Work function and surface energy of films with (010) faces

Here we look at 13 films with (010) faces. Their work function and surface energy were calculated with r2SCAN, using the unnamed plane-wave code, and are given in the table.

```
crystal         crystal structure    film  work function (eV)  surface energy (J/m²)
Ta6CN5(010)                  Amm2  13.7 Å                 4.6                  3.461
W3Mo2(010)                   Fmmm   8.9 Å                 4.8                  3.332
Al2Ru(010)                   Fddd   6.0 Å                 4.8                  2.568
TaWSi4(010)                  Cmmm   4.0 Å                 4.5                  2.369
HfCoNiSi2(010)               C2/m   3.7 Å                 4.8                  2.318
W2MoSi5Ge(010)                 Cm   4.6 Å                 4.6                  2.168
GaNi2As(010)               Pmn2_1  10.9 Å                 4.4                  1.931
Pt2SiGe(010)               Pmc2_1  17.9 Å                 4.7                  1.803
PdSi(010)                    Pnma  13.8 Å                 4.7                  1.471
Al3Cu(010)                   C2/m   7.0 Å                 4.3                  1.068
TiNbO4(010)                  Cmmm  13.4 Å                 4.3                  0.639
Mg3ZnIn2(010)               P-62m   9.9 Å                 3.6                  0.596
AuPtSn8(010)                 C222  17.6 Å                 4.1                  0.427
```

Most of the time, the crystals whose work function is larger are also the ones whose surface energy is higher. One case that goes against this is HfCoNiSi2(010) compared with Ta6CN5(010). With a work function of 4.8 eV against 4.6 eV, HfCoNiSi2(010) has the larger work function, but its surface energy of 2.318 J/m² is lower than the 3.461 J/m² of Ta6CN5(010).